The table lists the defect formation energy, maximum gap near the Fermi level and maximum atomic spin moment of 6 point defects in crystals that contain nitrogen, calculated with LDA in VASP.

\begin{tabular}{lrrrrr}
\hline
crystal & crystal structure & defect & defect formation energy (eV) & max. gap near the Fermi level (eV) & max. spin moment of an atom (μB) \\
\hline
Si3N4 & P6\_3/m & N vacancy (site 1 of 2), cell of 27 atoms & 3.7 & 2.42 & 0.097 \\
Mg2SiSnN4 & I-4 & Mg-on-Si antisite, cell of 32 atoms & 6.0 & 2.14 & 0.227 \\
MgGeN2 & Pna2\_1 & Mg vacancy, cell of 31 atoms & 7.1 & 2.54 & 0.268 \\
Al2GaInN4 & P-42m & N interstitial, cell of 33 atoms & 3.6 & 0.64 & 0.289 \\
ScAlN2 & P3m1 & Sc vacancy, cell of 35 atoms & 10.6 & 2.68 & 0.416 \\
Ge3N4 & P31c & N interstitial, cell of 29 atoms & 4.2 & 1.19 & 0.493 \\
\hline
\end{tabular}

At 2.68 eV, the maximum gap near the Fermi level of the Sc vacancy in ScAlN2 is the largest in the set. The N interstitial in Al2GaInN4 has the smallest, 0.64 eV. Crystals with a larger maximum gap near the Fermi level mostly have a higher defect formation energy as well. Compare the N vacancy in Si3N4 and the Mg-on-Si antisite in Mg2SiSnN4. The maximum gap near the Fermi level of the N vacancy in Si3N4 is larger, 2.42 eV against 2.14 eV, yet its defect formation energy of 3.7 eV is lower than the 6.0 eV of the Mg-on-Si antisite in Mg2SiSnN4. Each defect is neutral, and its energy counts atoms as exchanged with the pure elements.